Calculations with LDA in GPAW gave the density of states near the Fermi level and work function for 11 films that contain phosphorus, which are tabulated below. The geometries were taken from an earlier relaxation with r2SCAN.

| crystal | crystal structure | film | DOS within 0.2 eV of the Fermi level (states/eV per atom) | work function (eV) |
|---|---|---|---|---|
| AlP(10-10) | NiAs type | 18.6 Å | 0.2 | 5.76 |
| SrSnP(110) | P4/nmm | 9.2 Å | 0.3 | 3.70 |
| HfCu2P2(10-11) | P-3m1 | 8.6 Å | 0.4 | 5.46 |
| TaNbAsP(010) | Imm2 | 6.8 Å | 0.6 | 4.94 |
| CoP(100) | Pnma | 10.0 Å | 0.6 | 5.35 |
| NbP(11-20) | WC type | 9.9 Å | 0.6 | 4.36 |
| CoWP(001) | Pnma | 13.4 Å | 0.6 | 4.61 |
| TiMoP2(010) | Imm2 | 8.2 Å | 0.7 | 4.80 |
| SrZrPI(11-20) | R3m | 6.1 Å | 0.7 | 2.87 |
| MoP(11-20) | WC type | 6.4 Å | 0.8 | 4.82 |
| Cu2PS4(101) | I-42m | 13.8 Å | 0.9 | 5.93 |

The density of states near the Fermi level and the work function did not follow each other in any evident way.